The following table contains the change in volume per atom and substitution energy of 13 silicon-doped crystals. None of the values are measured. They were obtained from calculations with PBEsol in VASP.

| crystal | crystal structure | defect | change in volume (%) | substitution energy (eV) |
|---|---|---|---|---|
| AlGaIn2O6 | Cm | Si-doped, cell of 30 atoms | 0.455 | -3.4 |
| AlGaInN3 | Imm2 | Si-doped, cell of 30 atoms | -2.521 | -1.7 |
| Al3BAs4 | Amm2 | Si-doped, cell of 32 atoms | 2.464 | -0.8 |
| V3Ge | Pm-3n | Si-doped, cell of 32 atoms | -0.425 | -0.5 |
| GaAlN2 | Pmc2_1 | Si-doped, cell of 32 atoms | 0.071 | 0.7 |
| AlInBi2 | P-4m2 | Si-doped, cell of 32 atoms | 0.178 | 0.7 |
| GaIn2Sb3 | P3m1 | Si-doped, cell of 24 atoms | -1.579 | 1.1 |
| AlGaIn2Sb4 | R3m | Si-doped, cell of 32 atoms | 0.385 | 1.1 |
| AlGaIn2Sb3As | Amm2 | Si-doped, cell of 32 atoms | 0.113 | 1.1 |
| GaAlSb2 | Pm | Si-doped, cell of 24 atoms | 0.553 | 1.2 |
| AlGa2SbAs2 | P3m1 | Si-doped, cell of 24 atoms | -0.587 | 1.3 |
| GaInP2 | P-4m2 | Si-doped, cell of 32 atoms | 0.434 | 1.6 |
| Al2Ga3N5 | Cm | Si-doped, cell of 30 atoms | -0.247 | 1.9 |

Sorting the crystals by substitution energy reveals no consistent pattern in their change in volume per atom. In this set, Si-doped Al3BAs4 stands at the top in change in volume per atom, with 2.464 %, and Si-doped AlGaInN3 at the bottom, with -2.521 %. The 3 crystals that contain nitrogen have a mean change in volume per atom of -0.899 %, compared with 0.199 % for the others. All defects considered here are neutral. Their energies are given for atoms exchanged with the pure elements.